The table lists the formation energy and mean nearest-neighbour distance of 10 crystals of two elements. All values were calculated with PET-OMat-S in UPET.

| crystal | structure | formation energy (eV/atom) | mean nearest-neighbour distance (Å) |
|---|---|---|---|
| TaB | rock salt | -0.68 | 2.299 |
| HfCo2 | cubic Laves | -0.38 | 2.565 |
| Al2Ni | P-3m1 | -0.32 | 2.476 |
| Rb3Bi | Fm-3m | -0.29 | 3.961 |
| WSi2 | P6_422 | -0.26 | 2.578 |
| Sn4As3 | R-3m | -0.08 | 2.833 |
| TaW2 | Fmmm | -0.07 | 2.754 |
| Al3Ag | Cmmm | 0.00 | 2.868 |
| GeSn | Pmma | 0.06 | 2.636 |
| Si3C | Pmn2_1 | 0.14 | 1.933 |

The formation energy ranges from -0.68 eV/atom for TaB to 0.14 eV/atom for Si3C. The formation energy and the mean nearest-neighbour distance show no clear relation in this table.